The table lists the maximum atomic spin moment, density and Fermi velocity of 12 crystals that contain aluminium, calculated with PBE in VASP.

| crystal | structure | max. spin moment of an atom (μB) | density (g/cm³) | mean Fermi velocity (×10⁵ m/s) |
|---|---|---|---|---|
| MnAlGa2 | Heusler | 3.58 | 5.574 | 6.3 |
| AlCoRuGe | P4mm | 0.46 | 8.364 | 4.2 |
| Al2Mo | antifluorite | 0.89 | 4.415 | 3.9 |
| TiAl2Cu | Imm2 | 0.13 | 4.537 | 3.2 |
| AlCoRu | I4mm | 1.43 | 8.094 | 3.0 |
| MnAlCoSn | F-43m | 3.23 | 7.082 | 2.9 |
| AlCoAgPt | P4mm | 1.08 | 11.182 | 2.7 |
| AlCo2Cu | P3m1 | 1.72 | 7.163 | 2.7 |
| AlCoNiIr | F-43m | 1.33 | 11.161 | 2.5 |
| Mn2AlW | Heusler | 0.62 | 10.401 | 2.3 |
| Zr2TiAl | Heusler | 1.16 | 5.346 | 2.1 |
| Nb2AlCo | F-43m | 0.77 | 7.261 | 2.1 |

At 3.58 μB, the maximum atomic spin moment of MnAlGa2 is the largest in the set. That of TiAl2Cu, 0.13 μB, is the smallest. Within this set, the maximum atomic spin moment does not follow the Fermi velocity in any clear way. For the 3 crystals that contain manganese, the mean maximum atomic spin moment is 2.48 μB. For the remaining crystals it is 1.00 μB.